# Distance to the site's neighbours and substitution energy for point defects in crystals that contain hafnium

The distance to the site's neighbours and substitution energy given here for 11 point defects in crystals that contain hafnium come from rVV10 calculations in the unnamed plane-wave code.

```
crystal     crystal structure                      defect  mean distance to neighbours (Å)  substitution energy (eV)
HfS2                CdI2 type  Ir-doped, cell of 27 atoms                           2.4782                     4.770
Hf2PtS6                 P-3m1  As-doped, cell of 36 atoms                           2.6800                     2.827
ZrHfTiS6                 P3m1   P-doped, cell of 36 atoms                           2.5900                     2.606
Zr2Hf3SeS9                 Cm   P-doped, cell of 30 atoms                           2.5771                     2.552
HfTiSe2S2                P3m1  As-doped, cell of 24 atoms                           2.6758                     2.534
ZrHf2Se4S2                 Cm  As-doped, cell of 27 atoms                           2.6904                     2.465
HfSnSeS3                 P3m1  As-doped, cell of 24 atoms                           2.7659                     2.087
HfIn2Se3               P2_1/m  Zn-doped, cell of 24 atoms                           3.1581                     0.922
ZrHf3S8                 P-3m1   Y-doped, cell of 36 atoms                           2.7048                     0.339
Hf2TeSeS2                P3m1   Y-doped, cell of 24 atoms                           2.7706                    -0.534
ZrHfTe2Se2               P2/m   I-doped, cell of 24 atoms                           3.0493                    -0.648
```

The highest substitution energy belongs to Ir-doped HfS2 (4.770 eV), the lowest substitution energy to I-doped ZrHfTe2Se2 (-0.648 eV). Crystals with a larger distance to the site's neighbours mostly have a lower substitution energy.

Against this, As-doped Hf2PtS6 has a larger distance to the site's neighbours than P-doped Zr2Hf3SeS9 (2.6800 Å against 2.5771 Å) but a higher substitution energy (2.827 eV against 2.552 eV). Another exception concerns Zn-doped HfIn2Se3, whose distance to the site's neighbours of 3.1581 Å is larger than the 2.7706 Å of Y-doped Hf2TeSeS2, but whose substitution energy of 0.922 eV is higher than the -0.534 eV of Y-doped Hf2TeSeS2. As-doped Hf2PtS6 and Y-doped ZrHf3S8 have nearly the same distance to the site's neighbours (2.6800 Å and 2.7048 Å) but clearly different substitution energy (2.827 eV and 0.339 eV).

Each defect is neutral, and its energy is for exchange of atoms with the pure elements.